The values in this table are defect formation energy and density of states near the Fermi level for 11 point defects in crystals that contain tellurium, calculated in the unnamed plane-wave code at the rVV10 level.

| crystal | crystal structure | defect | defect formation energy (eV) | DOS within 0.4 eV of the Fermi level (states/eV per atom) |
|---|---|---|---|---|
| ReMo3Te8 | Pmm2 | Mo-on-Te antisite (site 4 of 4), cell of 24 atoms | 3.89 | 0.5 |
| Zr3TiTe7Se | P3m1 | Se-on-Te antisite (site 7 of 7), cell of 36 atoms | -0.43 | 0.5 |
| Hf3TaTeSe7 | P3m1 | Ta interstitial, cell of 37 atoms | 1.70 | 0.4 |
| ZrTe2 | CdI2 type | Te vacancy, cell of 26 atoms | 2.48 | 0.4 |
| Pt5Te2Se8 | P3m1 | Pt vacancy (site 1 of 5), cell of 44 atoms | 2.37 | 0.4 |
| ZrHfTe2Se2 | P2/m | Zr vacancy, cell of 23 atoms | 4.89 | 0.4 |
| MoTe2 | P2_1/m | He interstitial, cell of 25 atoms | 0.64 | 0.4 |
| Hf2Te3S | C2/m | Hf vacancy (8-fold site), cell of 35 atoms | 4.05 | 0.3 |
| TiWMo2Te8 | Imm2 | W interstitial, cell of 25 atoms | 1.83 | 0.3 |
| ReMo3TeS7 | P3m1 | S vacancy (site 5 of 7), cell of 35 atoms | 3.00 | 0.3 |
| Ge3Bi2Te6 | R3m | Ge vacancy (site 2 of 3), cell of 32 atoms | 0.89 | 0.2 |

Looking at the defect formation energy, the range runs from -0.43 eV for the Se-on-Te antisite in Zr3TiTe7Se up to 4.89 eV for the Zr vacancy in ZrHfTe2Se2. In this table there is no clear relation between the defect formation energy and the density of states near the Fermi level. Averaged over the 3 entries that contain hafnium, the defect formation energy is 3.55 eV, compared with 1.83 eV for the remaining ones.